Point defects in crystals that contain arsenic: change in volume per atom, distance to the site's neighbours and density of states near the Fermi level

This brief covers 11 point defects in crystals that contain arsenic. The change in volume per atom, distance to the site's neighbours and density of states near the Fermi level in the table come from my PBE calculations in the unnamed code.

| crystal | crystal structure | defect | change in volume (%) | mean distance to neighbours (Å) | DOS within 0.4 eV of the Fermi level (states/eV per atom) |
|---|---|---|---|---|---|
| NbAs2 | I4/mmm | 20% Ti | -0.54 | 2.81 | 0.504 |
| BaPd2As2 | I4/mmm | Sr-doped, cell of 25 atoms | -1.32 | 3.49 | 0.487 |
| Sn4As3P | Pm-3m | Te-doped, cell of 32 atoms | 2.44 | 3.08 | 0.380 |
| SrPd2As2 | P4/mmm | 25% In | 6.00 | 2.78 | 0.379 |
| Cu6PtAs | Fm-3m | Cd-doped, cell of 32 atoms | 1.26 | 2.70 | 0.377 |
| CdGeAs2 | Amm2 | In-doped, cell of 32 atoms | 0.89 | 2.67 | 0.294 |
| TaNbAsP | Imm2 | Ge-doped, cell of 36 atoms | 0.05 | 2.63 | 0.265 |
| In2AsN | R3m | 25% Cd, −2% biaxial strain in the (0001) plane | 1.98 | 2.29 | 0.263 |
| SrCu4As2 | R-3m | 25% S | 1.42 | 2.54 | 0.237 |
| Ga2AsN | Cm | 25% Si | -1.76 | 2.42 | 0.122 |
| Ga2SbAs | R3m | Sn-doped, cell of 28 atoms | 2.68 | 2.77 | 0.119 |

NbAs2 with 20% Ti has the highest density of states near the Fermi level here (0.504 states/eV per atom), while Sn-doped Ga2SbAs has the lowest (0.119 states/eV per atom). Where the density of states near the Fermi level is higher, the distance to the site's neighbours is usually larger too. Compare Ge-doped TaNbAsP with Sn-doped Ga2SbAs: Ge-doped TaNbAsP has the higher density of states near the Fermi level (0.265 states/eV per atom versus 0.119 states/eV per atom), but a distance to the site's neighbours (2.63 Å) that is smaller than that of Sn-doped Ga2SbAs (2.77 Å).